For 11 crystals that contain silicon, we calculated the formation energy, isotopically pure lattice thermal conductivity at 300 K and volume per atom with PET-MAD-S 1.6, using UPET. The results are collected in the table that follows.

| crystal | formation energy (eV/atom) | lattice thermal conductivity at 300 K, single isotopes (W/(m K)) | volume per atom (Å³) |
|---|---|---|---|
| Si2Sn (I4_1/amd) | 0.1444 | 50.2 | 24.621 |
| Si11Ge (P3m1) | 0.0176 | 82.7 | 20.397 |
| Si3Ge5 (R3m) | 0.0068 | 40.1 | 21.786 |
| GeSiC2 (P-4m2) | 0.0048 | 338.2 | 11.126 |
| Si2Ge (I4_1/amd) | 0.0020 | 77.2 | 20.952 |
| Mg2Si (antifluorite) | -0.2075 | 12.2 | 21.137 |
| SiGe5N8 (R-3m) | -0.2515 | 49.1 | 9.573 |
| OsSi (P2_13) | -0.3639 | 17.8 | 13.439 |
| Ge2SiN4 (R3m) | -0.3947 | 43.2 | 9.297 |
| ZnSiN2 (R-3m) | -0.5031 | 11.4 | 8.499 |
| RuSi (P2_13) | -0.6569 | 8.9 | 13.117 |

The isotopically pure lattice thermal conductivity at 300 K ranges from 8.9 W/(m K) for RuSi up to 338.2 W/(m K) for GeSiC2. The formation energy and the isotopically pure lattice thermal conductivity at 300 K are broadly linked, in that crystals with a higher formation energy mostly show a higher isotopically pure lattice thermal conductivity at 300 K. Compare Si2Sn and GeSiC2: the formation energy is higher for Si2Sn (0.1444 eV/atom, against 0.0048 eV/atom), while the isotopically pure lattice thermal conductivity at 300 K is lower (50.2 W/(m K), against 338.2 W/(m K)).